# Results for crystals of space group I-4: lattice parameter a and density

Calculations with optPBE-vdW in VASP were carried out for 11 crystals of space group I-4. The table gives the resulting lattice parameter a and density.

```
crystal,a (Å),density (g/cm³)
Zn2SiSnAs4,5.83,4.9
Zn2SiSnBi4,6.50,6.7
ZnCuAgSiSe4,5.69,5.1
MgCuAgSiSe4,5.83,4.6
CuAgHgSiSe4,5.99,5.9
Zn2GaPN4,4.53,5.4
ZnAu2GeTe4,6.35,6.9
ZnCu2GeTe4,6.12,5.6
Zn2SiSnSb4,6.29,5.1
ZnAg2GeTe4,6.44,5.6
ZnAgAuGeTe4,6.40,6.2
```

- The highest density in the table belongs to ZnAu2GeTe4 (6.9 g/cm³), the lowest to MgCuAgSiSe4 (4.6 g/cm³).
- In general, the density is higher where the lattice parameter a is larger, with some exceptions.
- One departure from the trend concerns Zn2SiSnAs4 and Zn2GaPN4. With a lattice parameter a of 5.83 Å, Zn2SiSnAs4 lies above Zn2GaPN4 at 4.53 Å, but its density, 4.9 g/cm³, is lower than that of Zn2GaPN4, 5.4 g/cm³.

These results do not demonstrate that all of the crystals can be made, and some exist only as hypothetical structures.